**Mean nearest-neighbour distances across crystals of space group Immm that contain selenium**

This brief covers 6 crystals of space group Immm that contain selenium. Their mean nearest-neighbour distances, as listed in the table, were calculated with PBEsol in VASP. Mean atomic mass is included as a quantity fixed by the formula, independent of the calculations.

```
crystal     mean nearest-neighbour distance (Å)  mean atomic mass (u)
MgZn2Se3                                  2.634                  65.3
MgCd2Se3                                  2.771                  81.0
Zr2HfSe6                                  2.741                  92.8
ZnPb2TeSe2                                2.868                 127.6
MgHg2Se3                                  2.766                 110.4
Ge2PbSe3                                  2.794                  98.2
```

Among the crystals listed, ZnPb2TeSe2 has the largest mean nearest-neighbour distance (2.868 Å) and MgZn2Se3 the smallest (2.634 Å). As a rule, though not without exception, the crystals with a higher mean atomic mass also show a larger mean nearest-neighbour distance.

The tendency does not hold for Zr2HfSe6 and MgCd2Se3. Although Zr2HfSe6 has a higher mean atomic mass (92.8 u, against 81.0 u for MgCd2Se3), its mean nearest-neighbour distance of 2.741 Å is smaller than the 2.771 Å of MgCd2Se3. For MgZn2Se3 2.634 Å, MgCd2Se3 2.771 Å, MgHg2Se3 2.766 Å, the mean nearest-neighbour distance shows no steady trend as the varying element descends its group.